## Computed values for crystals of space group Pm-3m: mean nearest-neighbour distance and density of states near the Fermi level

The following table gathers 9 crystals of space group Pm-3m. For each of them, the mean nearest-neighbour distance and density of states near the Fermi level were obtained by calculation with PBEsol in VASP.

```
crystal  mean nearest-neighbour distance (Å)  DOS within 0.2 eV of the Fermi level (states/eV per atom)
Ga3InN4                                2.180                                                        0.1
ScHf3N4                                2.240                                                        0.3
Zr4BN3                                 2.310                                                        0.3
Sc3BBi                                 2.507                                                        0.5
Nb3InN4                                2.228                                                        0.5
YPt3B                                  2.320                                                        0.6
V3InN4                                 2.135                                                        0.8
CdNi3C                                 2.063                                                        0.8
Ca3GeAs                                2.941                                                        0.9
```

The largest mean nearest-neighbour distance in the table belongs to Ca3GeAs (2.941 Å), the smallest to CdNi3C (2.063 Å). Between the mean nearest-neighbour distance and the density of states near the Fermi level no clear relation can be seen in this table.